The table gives the band gaps calculated for 13 crystals of space group P3m1. The calculations were performed with ABINIT at the G0W0@PBE level. The structures used here were obtained from a preceding relaxation with PBEsol. The values of the mean atomic mass follow from the formula of each crystal and are not computed quantities.

\begin{tabular}{lrr}
\hline
crystal & band gap (eV) & mean atomic mass (u) \\
\hline
GaAlN2 & 4.10 & 31.2 \\
LiCuBrCl & 2.60 & 46.5 \\
Si2GeC3 & 1.99 & 27.5 \\
Al2InP3 & 1.88 & 43.6 \\
AlIn2AsP2 & 1.69 & 65.6 \\
Ga2BP3 & 1.54 & 40.5 \\
Si2SnC3 & 1.27 & 35.2 \\
Si3Ge & 0.85 & 39.2 \\
GaInAsP & 0.81 & 72.6 \\
Si2PbC3 & 0.81 & 49.9 \\
Cd3Te2S & 0.77 & 104.1 \\
AlIn2Sb3 & 0.75 & 103.7 \\
GaAlSb2 & 0.64 & 85.1 \\
\hline
\end{tabular}

Of all entries, GaAlN2 shows the largest band gap (4.10 eV) and GaAlSb2 the smallest (0.64 eV). Crystals with a higher mean atomic mass tend to have a smaller band gap. A deviation is observed for LiCuBrCl compared with Si2SnC3. Its mean atomic mass is higher (46.5 u against 35.2 u), but its band gap (2.60 eV) is larger than that of Si2SnC3 (1.27 eV). The band gap falls consistently along the series Si2GeC3 1.99 eV, Si2SnC3 1.27 eV, Si2PbC3 0.81 eV, in which one element is exchanged for the one below it in the same group.